### Tellurium vacancies: maximum shift of a host atom, defect formation energy and outward shift of the neighbours

For 8 tellurium vacancies, the maximum shift of a host atom, defect formation energy and outward shift of the neighbours were calculated with PET-OMat-S+D3(BJ) using UPET. The results are given in the table.

| crystal | crystal structure | defect | max. shift of a host atom (Å) | defect formation energy (eV) | mean outward shift of neighbours (Å) |
|---|---|---|---|---|---|
| BiSbTe3 | R3m | Te vacancy (next to 3 Sb), cell of 34 atoms | 0.2 | 1.53 | 0.00 |
| Sb2Te3 | – | Te vacancy (6-fold site), sheet, cell of 44 atoms | 0.2 | 1.77 | −0.19 |
| Bi2SbTe3 | P3m1 | Te vacancy (site 4 of 6), cell of 35 atoms | 0.2 | 1.54 | −0.21 |
| Bi4Te3S3 | Cm | Te vacancy (next to 6 Bi), cell of 29 atoms | 0.4 | 1.74 | −0.23 |
| Sb4AsTe4Br | – | Te vacancy (site 2 of 4), sheet, cell of 19 atoms | 1.1 | 1.26 | −0.25 |
| GaInTe2 | – | Te vacancy (next to 3 Ga), sheet, cell of 35 atoms | 0.4 | 2.57 | −0.33 |
| MgZn2Te3 | Imm2 | Te vacancy (next to 2 Mg and 2 Zn), cell of 29 atoms | 0.9 | 3.08 | −0.36 |
| Ga3InTe4 | P3m1 | Te vacancy (site 1 of 4), cell of 31 atoms | 0.4 | 1.71 | −0.40 |

Of the crystals in the table, the Te vacancy in BiSbTe3 has the largest outward shift of the neighbours (0.00 Å) and the Te vacancy in Ga3InTe4 the smallest outward shift of the neighbours (−0.40 Å). With some exceptions, the crystals with a larger maximum shift of a host atom are those with a smaller outward shift of the neighbours. One deviation concerns the Te vacancy in Sb4AsTe4Br and the Te vacancy in Ga3InTe4: with 1.1 Å against 0.4 Å, the Te vacancy in Sb4AsTe4Br has the larger maximum shift of a host atom, yet its outward shift of the neighbours, −0.25 Å, is larger than the −0.40 Å of the Te vacancy in Ga3InTe4. Energies are reported for neutral defects, with atoms added or removed relative to the pure elements.